Films with (111) faces: calculated net spin moment per atom and work function

Calculations with Quantum ESPRESSO 7.5 at the PBEsol level yielded the net spin moment per atom and work function reported below for 8 films with (111) faces. The geometries were taken from earlier relaxations performed with PBE.

```
crystal         crystal structure                     film  net moment per atom (μB)  work function (eV)
Ni2Cu3Pt(111)                   –  13 Å, Pt at the surface                       0.2                5.65
Ni2Pd(111)                      –  12 Å, Pd at the surface                       0.5                5.33
Ni(111)                         –  12 Å, Ni at the surface                       0.7                5.19
Fe5Ni9Pt6(111)                  –  10 Å, Pt at the surface                       1.1                5.49
Fe3Cu3Pt2(111)                  –   9 Å, Cu at the surface                       1.2                4.85
FeNi3(111)             Cu3Au type                    8.2 Å                       1.2                5.13
Co(111)                       fcc                   18.3 Å                       1.7                5.14
Fe3Pt(111)                      –   9 Å, Fe at the surface                       2.2                4.95
```

Among the crystals in the table, Fe3Pt(111) has the largest net spin moment per atom (2.2 μB), whereas Ni2Cu3Pt(111) has the smallest (0.2 μB). In general, a larger work function goes along with a smaller net spin moment per atom in this set. For Co(111) and Fe3Cu3Pt2(111) the tendency does not hold. With 5.14 eV, the work function of Co(111) is larger than the 4.85 eV of Fe3Cu3Pt2(111), yet its net spin moment per atom, 1.7 μB, is larger than 1.2 μB. A mean net spin moment per atom of 0.7 μB is found for the 5 crystals that contain nickel, against 1.7 μB for the remaining crystals.